The following table covers 13 films that contain indium. It shows their calculated electron affinity and surface energy, obtained with r2SCAN in GPAW.

```
crystal           crystal structure    film  electron affinity (eV)  surface energy (J/m²)
Sc2InN3(10-10)                P-3m1  11.1 Å                   3.281                  3.049
AlInO3(11-20)                   R3c   7.7 Å                   4.442                  1.483
InN(10-10)                 wurtzite   6.1 Å                   4.492                  1.350
In2AsN(100)                  Pmn2_1   5.8 Å                   4.453                  0.618
Al2InAs3(11-20)                P3m1   4.1 Å                   3.567                  0.584
In3SbAsP(100)                  Imm2   6.5 Å                   4.460                  0.583
AlGaInAs3(10-10)             P6_3mc  10.6 Å                   3.915                  0.577
Al2InSb3(11-20)                P3m1   8.9 Å                   3.953                  0.547
InAs(11-20)                wurtzite   4.3 Å                   3.472                  0.447
InAgS2(110)                   I-42d   8.4 Å                   4.509                  0.446
InSb(110)               zinc blende   4.6 Å                   3.711                  0.377
AgInTe2(110)                  I-42d   6.8 Å                   4.197                  0.283
Cs2NaInCl6(110)               Fm-3m   7.4 Å                   3.311                  0.228
```

Sc2InN3(10-10) has the highest surface energy in the table, 3.049 J/m². At the other end, Cs2NaInCl6(110) has the lowest surface energy, 0.228 J/m². The electron affinity does not follow the surface energy in any obvious way. Neither one rises or falls with the other across the table. A useful pair is Al2InAs3(11-20) and In3SbAsP(100). Their surface energy is almost equal (0.584 J/m² and 0.583 J/m²), but the electron affinity is 3.567 eV for Al2InAs3(11-20) and 4.460 eV for In3SbAsP(100). For the surface energy, a mean of 1.672 J/m² holds for the 3 crystals that contain nitrogen, and a mean of 0.555 J/m² for the others.